Lattice parameter c, density, band gap and volume per atom in crystals of space group P-3m1, calculated values

Each row gives one of 8 crystals of space group P-3m1, with the lattice parameter c, density, band gap and volume per atom calculated with PBE+U in VASP. Calculations of this kind do not show whether all of these crystals can be made, and some exist only on paper.

| crystal | c (Å) | density (g/cm³) | band gap (eV) | volume per atom (Å³) |
|---|---|---|---|---|
| Sn3Te2S | 10.72 | 5.95 | 0.00 | 29.93 |
| ScAlIn2O4 | 13.27 | 5.63 | 0.00 | 13.49 |
| Eu3Te2S | 11.21 | 6.18 | 0.61 | 33.31 |
| Pb3Te2S | 11.04 | 7.80 | 0.65 | 32.26 |
| GaInCu2O4 | 11.64 | 6.09 | 0.72 | 12.81 |
| ScGaCu2O4 | 11.48 | 5.18 | 1.39 | 12.25 |
| AlGaCu2O4 | 11.44 | 5.53 | 1.71 | 10.80 |
| ScAlCu2O4 | 11.44 | 4.68 | 2.31 | 11.65 |

The 4 crystals that contain copper have a mean band gap of 1.53 eV. The others average 0.32 eV. Crystals with a larger volume per atom tend to have a smaller band gap, though not in every case. Pb3Te2S runs against this: its volume per atom is larger than that of ScAlIn2O4 (32.26 Å³ against 13.49 Å³), yet its band gap is larger (0.65 eV against 0.00 eV).